## Iron-doped crystals: substitution energy and distance to the site's neighbours

The table below lists the substitution energy and distance to the site's neighbours of 16 iron-doped crystals, all calculated with rev-vdW-DF2 in VASP.

```
crystal     crystal structure                                                              defect  substitution energy (eV)  mean distance to neighbours (Å)
MoTe2                P6_3/mmc  Fe-doped, +2% biaxial strain in the (0001) plane, cell of 24 atoms                      1.47                             2.64
Pt3TeSe2S3                 Cm                                          Fe-doped, cell of 27 atoms                      0.26                             2.40
NiTeSe                   P3m1                                          Fe-doped, cell of 27 atoms                      0.32                             2.45
WMoSe4                  P-6m2                                          Fe-doped, cell of 24 atoms                      2.25                             2.47
HfPt2SnSe8               P2/m                                          Fe-doped, cell of 24 atoms                      0.42                             2.49
NbMoSe4                 P-6m2                                          Fe-doped, cell of 24 atoms                      2.08                             2.47
MgIn2Se4                 R-3m                                          Fe-doped, cell of 28 atoms                      2.90                             2.62
Pt4Se5S3                 P3m1                                          Fe-doped, cell of 36 atoms                      0.15                             2.40
ZrSe2               CdI2 type                                          Fe-doped, cell of 27 atoms                      4.36                             2.51
Pt3Te2Se4                P3m1                                          Fe-doped, cell of 36 atoms                      0.44                             2.44
WMoTeSe3                 P3m1                                          Fe-doped, cell of 24 atoms                      1.33                             2.56
WMoSeS3                    Cm                                          Fe-doped, cell of 24 atoms                      2.71                             2.36
TaPtSe4                 P-3m1                                          Fe-doped, cell of 24 atoms                      0.24                             2.40
HfSnS4                  P-3m1                                          Fe-doped, cell of 24 atoms                      5.02                             2.38
TiMoS4                  P-6m2                                          Fe-doped, cell of 24 atoms                      2.71                             2.32
SnTeSe                      –                                   Fe-doped, sheet, cell of 24 atoms                     -0.11                             2.51
```

Knowing the substitution energy of a crystal in this table does not tell us much about its distance to the site's neighbours. Of all the crystals in the table, Fe-doped HfSnS4 has the highest substitution energy (5.02 eV) and Fe-doped SnTeSe the lowest (-0.11 eV). On average, the substitution energy is 0.30 eV for the 5 crystals that contain platinum and 2.28 eV for the rest. All defects here are neutral. Their energies are given for atoms exchanged with the pure elements.